Below you'll find volume per atom and density of 8 crystals that contain silicon, as calculated with MACE-MPA-0+D3(BJ) in MACE. The column for mean atomic mass doesn't depend on the calculations at all, only on the formula.

| crystal | structure | mean atomic mass (u) | volume per atom (Å³) | density (g/cm³) |
|---|---|---|---|---|
| Si7Sn9 | Cm | 79 | 27.4 | 4.79 |
| SiGeN2 | R3m | 32 | 13.0 | 4.11 |
| Si2CO6 | C222 | 18 | 11.7 | 2.59 |
| SiO2 | Ima2 | 20 | 17.9 | 1.86 |
| HfSi2GeO8 | Pmmm | 36 | 9.5 | 6.34 |
| Si2SnC3 | I-4m2 | 35 | 12.0 | 4.87 |
| CdSiO3 | R32 | 38 | 10.3 | 6.09 |
| Hf3SiO8 | Pmm2 | 58 | 10.7 | 8.93 |

For HfSi2GeO8 the volume per atom is 9.5 Å³, the smallest in the set, whereas Si7Sn9 reaches 27.4 Å³, the largest. There is a tendency for density and volume per atom to move in opposite directions: where the density is higher, the volume per atom is usually smaller. Not every crystal follows the trend. For Si7Sn9 the density is 4.79 g/cm³, higher than the 2.59 g/cm³ of Si2CO6, and still its volume per atom (27.4 Å³) is larger than that of Si2CO6 (11.7 Å³). Heavier atoms are the whole story here. Si7Sn9 averages 79 u per atom and Si2CO6 only 18 u, so dividing by the volume per atom still leaves Si7Sn9 denser, even with its larger volume. Take Si7Sn9 and Si2SnC3: almost equal in density, at 4.79 g/cm³ and 4.87 g/cm³, but clearly apart in volume per atom, at 27.4 Å³ and 12.0 Å³. If you take the 5 crystals that contain oxygen, their volume per atom averages 12.0 Å³, while the rest come to 17.5 Å³.